The table below holds 7 crystals of space group P6/mmm. Its columns give the densities of states near the Fermi level. The values come from calculations with PBE in CP2K. The geometries come from an earlier relaxation with PBEsol. Unlike the other columns, the mean atomic mass is not computed. It is taken from the formula.

```
crystal  DOS within 0.2 eV of the Fermi level (states/eV per atom)  mean atomic mass (u)
LiC6                                                          0.16                  11.3
TiB2                                                          0.13                  23.2
YB2                                                           0.32                  36.8
LaTiAl4                                                       0.59                  49.1
LaCu5                                                         0.65                  76.1
CaPd5                                                         0.85                  95.4
YRu3Sn2                                                       1.11                 104.9
```

Crystals with a higher mean atomic mass mostly have a higher density of states near the Fermi level as well. This is a tendency, not a strict rule. TiB2 and LiC6 do not fit the tendency. TiB2 has a higher mean atomic mass (23.2 u, against 11.3 u for LiC6). Its density of states near the Fermi level is lower all the same (0.13 states/eV per atom, against 0.16 states/eV per atom). The density of states near the Fermi level is highest for YRu3Sn2 (1.11 states/eV per atom). It is lowest for TiB2 (0.13 states/eV per atom).